The values in the table are computed ones: the density, density of states near the Fermi level and lattice parameter a of 7 crystals with the hcp structure, from rSCAN runs in VASP 6.6.1.

| crystal | density (g/cm³) | DOS within 0.2 eV of the Fermi level (states/eV per atom) | a (Å) |
|---|---|---|---|
| Pt | 20.961 | 1.7 | 2.738 |
| Au | 18.614 | 0.3 | 2.888 |
| Pb | 11.138 | 0.5 | 3.475 |
| Bi | 11.058 | 0.6 | 3.470 |
| Cd | 8.617 | 0.2 | 2.994 |
| Zr | 6.476 | 0.9 | 3.241 |
| Al | 2.792 | 0.4 | 2.825 |

The largest lattice parameter a belongs to Pb (3.475 Å), the smallest lattice parameter a to Pt (2.738 Å). For this set of crystals there is no obvious connection between the lattice parameter a and the density.